This table gives calculated change in volume per atom and substitution energy for 8 point defects in crystals that contain palladium. The method is PBEsol, and the program is Quantum ESPRESSO.

\begin{tabular}{lrrrr}
\hline
crystal & crystal structure & defect & change in volume (\%) & substitution energy (eV) \\
\hline
PdPtGe & Amm2 & Pb-doped, cell of 27 atoms & 2.8 & 2.05 \\
Ba2PdO3 & Immm & F-doped, cell of 30 atoms & 0.9 & -1.47 \\
BaPd2 & cubic Laves & Ag-doped, cell of 24 atoms & 0.8 & 0.66 \\
Zr4Pd2O & Fd-3m & C-doped, cell of 28 atoms & 0.4 & 3.31 \\
Ti3Pd5 & P4/mmm & Mg-doped, cell of 32 atoms & 0.4 & 0.77 \\
PdSb & NiAs type & Pt-doped, cell of 32 atoms & 0.1 & 0.07 \\
Ti2Pd3Si2 & R3m & W-doped, cell of 28 atoms & 0.0 & 2.99 \\
MgPd5P & P4/mmm & Cu-doped, cell of 28 atoms & -0.9 & 2.03 \\
\hline
\end{tabular}

The largest change in volume per atom belongs to Pb-doped PdPtGe (2.8 %), the smallest change in volume per atom to Cu-doped MgPd5P (-0.9 %). No clear connection between the substitution energy and the change in volume per atom appears among these crystals. Nearly the same substitution energy does not mean the same change in volume per atom, as Pb-doped PdPtGe (2.05 eV, 2.8 %) and Cu-doped MgPd5P (2.03 eV, -0.9 %) show.

Neutral defects only. The reference for exchanged atoms is the pure elements.